### Calculated density and lattice parameter a of crystals of space group Fm-3m that contain tungsten

Calculations with AM05 in Quantum ESPRESSO gave the density and lattice parameter a of the 6 crystals of space group Fm-3m that contain tungsten in this table. The formula alone fixes the mean atomic mass, so it is not a result of the calculations.

| crystal | density (g/cm³) | a (Å) | mean atomic mass (u) |
|---|---|---|---|
| Ba2MnWO6 | 7.4 | 8.171 | 60.94 |
| Ba2CdWO6 | 7.6 | 8.345 | 66.69 |
| AgW3 | 17.3 | 6.330 | 164.85 |
| FeW3 | 17.4 | 6.149 | 151.84 |
| NiW3 | 17.5 | 6.140 | 152.55 |
| CoW3 | 17.6 | 6.134 | 152.61 |

At 17.6 g/cm³, the density of CoW3 is the highest. At 7.4 g/cm³, that of Ba2MnWO6 is the lowest. As a tendency, the lattice parameter a is smaller where the density is higher. Compare Ba2CdWO6 and Ba2MnWO6: Ba2CdWO6 has the higher density (7.6 g/cm³, 7.4 g/cm³), but the larger lattice parameter a (8.345 Å, 8.171 Å).